All values in the following table come from PBEsol calculations in the unnamed code and give the volume per atom and shear modulus of 13 crystals of three elements.

```
crystal    structure  volume per atom (Å³)  shear modulus (GPa)
VBe3O4         Pm-3m                   7.3               109.01
RuOsB4          Pmm2                   8.9               178.19
Nb3WO8          C2/m                  11.5               111.83
Zn5CdO6         P3m1                  12.4                33.75
Ca3MgO4       P4/mmm                  12.7                84.13
NiPtMo2         Pmm2                  13.9               126.84
Li4AsH        I4_1/a                  14.8                10.94
NbAl5Pt2      I4/mmm                  15.2                66.92
ScVMo2          P2/m                  15.7                51.72
Co2SnPb3        Fmm2                  19.6                41.33
Ba2Cl3F       Pmc2_1                  25.3                10.74
SiGe3Sn2        Imm2                  25.9                37.24
Sr3Si2Sb4       C2/c                  31.6                22.05
```

The largest volume per atom in the table belongs to Sr3Si2Sb4 (31.6 Å³), and the smallest to VBe3O4 (7.3 Å³). As a rule of thumb for this table, a higher shear modulus goes along with a smaller volume per atom, though not in every case. The tendency does not hold for NbAl5Pt2 and Zn5CdO6. Although the shear modulus of NbAl5Pt2 is higher (66.92 GPa against 33.75 GPa), its volume per atom is larger than that of Zn5CdO6 (15.2 Å³ against 12.4 Å³). Taken as a group, the 4 crystals that contain oxygen have a mean volume per atom of 11.0 Å³, the others one of 19.0 Å³.